The table below lists the density of states near the Fermi level and work function of 14 films with (010) faces, all calculated with WC in SIESTA. The crystal structures entering these calculations had been relaxed with PBEsol in a prior step.

\begin{tabular}{lrrrr}
\hline
crystal & crystal structure & film & DOS within 0.2 eV of the Fermi level (states/eV per atom) & work function (eV) \\
\hline
AgAu2(010) & Immm & 8.2 Å & 0.3 & 4.79 \\
Ti2TaMo3(010) & Cmmm & 6.9 Å & 1.2 & 4.38 \\
TiAl5AgW2(010) & Fmm2 & 6.7 Å & 0.8 & 4.26 \\
SrCaNi4As4(010) & C2/m & 8.2 Å & 0.6 & 3.70 \\
TaNbVWO8(010) & Imm2 & 10.2 Å & 0.5 & 4.12 \\
TiAl3NiPt(010) & Amm2 & 7.8 Å & 0.6 & 4.22 \\
NiPdSi2(010) & Pmn2\_1 & 16.1 Å & 0.4 & 4.73 \\
InSn(010) & C2/m & 8.5 Å & 0.6 & 3.85 \\
Al3Ni(010) & C2/m & 5.6 Å & 0.6 & 4.14 \\
Ti2Ru2SeO7(010) & – & 13 Å, Se at the surface & 0.6 & 4.91 \\
CuAuSb(010) & Pmm2 & 6.3 Å & 0.5 & 4.60 \\
AlSb(010) & Cm & 9.6 Å & 0.2 & 4.18 \\
TiSi(010) & Cmmm & 12.3 Å & 0.7 & 3.40 \\
Ru2AsP(010) & Pmn2\_1 & 11.2 Å & 0.8 & 4.57 \\
\hline
\end{tabular}

The density of states near the Fermi level does not follow the work function in any recognizable way across these crystals. In terms of work function, the table spans from TiSi(010), at 3.40 eV, up to Ti2Ru2SeO7(010), at 4.91 eV.